**Computed defect formation energy and gap between filled and empty levels for selenium vacancies in crystals that contain selenium**

PBEsol calculations performed in the unnamed plane-wave code provide the defect formation energy and gap between filled and empty levels of the 15 selenium vacancies in crystals that contain selenium collected here.

| crystal | crystal structure | defect | defect formation energy (eV) | gap between filled and empty levels (eV) |
|---|---|---|---|---|
| GeSe2 | Fdd2 | Se vacancy (site 2 of 3), cell of 35 atoms | 0.91 | 1.181 |
| PtSnSe4 | – | Se vacancy (next to 1 Pt and 2 Sn), sheet, cell of 35 atoms | 1.52 | 0.557 |
| GeSnSeS | R3m | Se vacancy, cell of 27 atoms | 2.15 | 0.000 |
| Ge5SnSe6 | Pm | Se vacancy (site 2 of 4), cell of 23 atoms | 2.16 | 0.000 |
| Pb7TeSe5S | R3m | Se vacancy (site 2 of 5), cell of 41 atoms | 2.22 | 0.191 |
| Ga2CdSe4 | I-4 | Se vacancy, +3% biaxial strain in the (001) plane, cell of 34 atoms | 2.38 | 1.449 |
| ZrSeS | – | Se vacancy, sheet, cell of 35 atoms | 2.40 | 0.000 |
| WSeS | – | Se vacancy, sheet, cell of 35 atoms | 2.54 | 1.284 |
| Cd3SeS2 | Cm | Se vacancy (site 1 of 2), cell of 35 atoms | 2.55 | 1.437 |
| Mg2SnPbSe4 | Pmm2 | Se vacancy (site 1 of 4), cell of 31 atoms | 2.79 | 0.322 |
| LiAlCo4Se8 | F-43m | Se vacancy (next to 1 Al and 3 Co), cell of 27 atoms | 2.83 | 0.069 |
| GaInTeSe | – | Se vacancy, sheet, cell of 35 atoms | 3.16 | 0.257 |
| MgZnSe2 | R3m | Se vacancy (next to 3 Mg and 1 Zn), cell of 27 atoms | 3.48 | 1.644 |
| ZnSe | R3m | Se vacancy (site 2 of 4), cell of 31 atoms | 3.58 | 1.197 |
| MgZn6Te2Se5 | R3m | Se vacancy (site 5 of 5), cell of 41 atoms | 3.62 | 0.243 |

With 3.62 eV, the Se vacancy in MgZn6Te2Se5 has the highest defect formation energy of all entries, whereas the defect formation energy of the Se vacancy in GeSe2, 0.91 eV, is the lowest. A comparison of the gap between filled and empty levels and defect formation energy columns reveals no consistent trend. For the Se vacancy in GeSe2 and the Se vacancy in ZnSe, the gap between filled and empty levels is almost the same (1.181 eV versus 1.197 eV), whereas the defect formation energy differs clearly (0.91 eV versus 3.58 eV). For the crystals that contain zinc, 3 in number, the defect formation energy averages 3.56 eV. The others average 2.30 eV.

Only neutral defects are treated, and their energies assume that atoms are exchanged with the pure elements.